We compute the density and volume per atom of 9 crystals that contain boron with SevenNet-0+D3(BJ), using SevenNet 0.13.0, and collect the results in the table below. Unlike the other columns, the mean atomic mass is not a calculated result. It follows from the formula alone.

```
crystal         density (g/cm³)  volume per atom (Å³)  mean atomic mass (u)
In6BSb7 (R3)              5.802                 31.73                 110.9
AlGaBP3 (Pm)              3.276                 16.93                  33.4
AlGa3B2P6 (Pm)            3.646                 16.84                  37.0
Ga2BP3 (Pm)               4.017                 16.76                  40.5
AlB7P8 (Pmm2)             2.212                 16.44                  21.9
BSbO4 (I-4)               4.067                 13.38                  32.8
BAsO4 (I-4)               3.555                 11.66                  25.0
InB5N6 (Amm2)             3.166                 11.05                  21.1
ScB7N8 (Cm)               2.592                  9.32                  14.5
```

The largest volume per atom belongs to In6BSb7 (31.73 Å³) and the smallest volume per atom to ScB7N8 (9.32 Å³). The mean atomic mass and the volume per atom follow a common trend: where the mean atomic mass is higher, the volume per atom is usually larger too. Ga2BP3 and AlGaBP3 illustrate a departure: the mean atomic mass is 40.5 u for Ga2BP3 and 33.4 u for AlGaBP3, but the volume per atom of Ga2BP3 (16.76 Å³) is smaller than that of AlGaBP3 (16.93 Å³).